**Computed ionisation energy, electron affinity and band gap for films that contain oxygen**

Calculated ionisation energy, electron affinity and band gap for 8 films that contain oxygen follow. Method: PBE+rVV10L, program: VASP. The crystal structures used here had been relaxed with PBEsol.

```
crystal           crystal structure    film  ionisation energy (eV)  electron affinity (eV)  band gap (eV)
SiO2(001)                  P4_32_12   5.3 Å                    7.90                   4.656            3.2
ZrHfO4(010)                      Pc   5.0 Å                    7.23                   3.799            3.4
GeO2(001)                    rutile   7.2 Å                    7.01                   6.433            0.6
ScGa2InO6(10-10)              P-3m1   8.6 Å                    6.36                   4.496            1.9
MgGeO3(0001)                    R-3  18.3 Å                    5.83                   2.052            3.8
ZnO(10-10)                 wurtzite   8.4 Å                    5.80                   4.810            1.0
CoSbO4(110)                    Imma   6.3 Å                    5.75                   5.184            0.6
MgZr2O5(001)                   Cmcm   5.2 Å                    5.45                   2.018            3.4
```

Band gap and electron affinity tend to move in opposite directions: where band gap is larger, electron affinity is usually smaller. SiO2(001) and ScGa2InO6(10-10) go against this tendency. SiO2(001) has the larger band gap (3.2 eV against 1.9 eV), yet its electron affinity is larger: 4.656 eV against 4.496 eV.